The table lists the mean nearest-neighbour distance, Poisson's ratio, Debye temperature and shear modulus of 10 crystals of three elements, all calculated with PET-OMat-S in UPET.

| crystal | structure | mean nearest-neighbour distance (Å) | Poisson's ratio | elastic Debye temperature (K) | shear modulus (GPa) |
|---|---|---|---|---|---|
| Ta2NbN3 | Pmc2_1 | 2.086 | 0.2576 | 559.28 | 173.38 |
| GaAlN2 | R3m | 1.918 | 0.2367 | 735.25 | 114.88 |
| FeNi6Pd | P4/mmm | 2.493 | 0.2997 | 449.21 | 86.34 |
| Al4Ni3Ru | Im-3m | 2.528 | 0.2992 | 504.62 | 79.44 |
| Ni2PdPt | I4/mmm | 2.631 | 0.3274 | 339.64 | 76.14 |
| CoNiAs2 | Pmma | 2.409 | 0.3262 | 368.14 | 56.01 |
| Nb6SiPb | Pm-3 | 2.616 | 0.3378 | 313.34 | 55.00 |
| In2Ni2Au | P3m1 | 2.602 | 0.3591 | 229.41 | 32.65 |
| NaMnAs | P4/nmm | 2.633 | 0.2173 | 304.97 | 27.38 |
| Hf2CoPd | Heusler | 2.809 | 0.4148 | 192.26 | 27.30 |

Crystals with a higher Debye temperature mostly have a smaller mean nearest-neighbour distance. Al4Ni3Ru and CoNiAs2 go against this tendency. Al4Ni3Ru has the higher Debye temperature (504.62 K against 368.14 K), yet its mean nearest-neighbour distance, 2.528 Å, is larger than that of CoNiAs2, 2.409 Å. At the top of the mean nearest-neighbour distance range stands Hf2CoPd with 2.809 Å. At the bottom stands GaAlN2 with 1.918 Å.